The values below are calculated, not measured. They give the density, volume per atom and band gap of 12 crystals that contain yttrium, from PBEsol runs in VASP 6.6.1. The mean atomic mass is not a calculated result. It follows from the formula.

| crystal | structure | density (g/cm³) | volume per atom (Å³) | band gap (eV) | mean atomic mass (u) |
|---|---|---|---|---|---|
| YHg2 | P6/mmm | 11.7 | 23.10 | 0.00 | 163.4 |
| YGa3Ni | Cmmm | 6.7 | 17.56 | 0.00 | 71.4 |
| YGaO3 | cubic perovskite | 6.3 | 10.90 | 2.73 | 41.3 |
| YSe | rock salt | 6.0 | 23.04 | 0.00 | 83.9 |
| YInN2 | P-4m2 | 5.8 | 16.65 | 0.52 | 57.9 |
| Y2ScN3 | P-3m1 | 5.5 | 13.25 | 0.00 | 44.1 |
| LaYAl2Se6 | R32 | 5.5 | 22.80 | 0.66 | 75.6 |
| YAlO3 | cubic perovskite | 5.5 | 9.94 | 2.80 | 32.8 |
| YAsO4 | I4_1/a | 5.4 | 11.58 | 3.77 | 38.0 |
| YScGa4N6 | Cm | 5.4 | 12.67 | 2.67 | 41.4 |
| YSc2AlN4 | Pmmm | 4.8 | 11.33 | 0.15 | 32.7 |
| YTi2AlN4 | P-42m | 4.3 | 12.81 | 0.00 | 33.5 |

YScGa4N6 and YTi2AlN4 have nearly the same volume per atom: 12.67 Å³ and 12.81 Å³. Their band gap differs clearly, 2.67 eV against 0.00 eV. In most cases, a crystal with a larger volume per atom has a smaller band gap. This is a tendency, not a law. YTi2AlN4 and LaYAl2Se6 are a counterexample. With 22.80 Å³ against 12.81 Å³, LaYAl2Se6 has the larger volume per atom. But its band gap is larger: 0.66 eV, against 0.00 eV for YTi2AlN4. The mean band gap is 3.10 eV for the 3 crystals that contain oxygen, and 0.44 eV for the rest.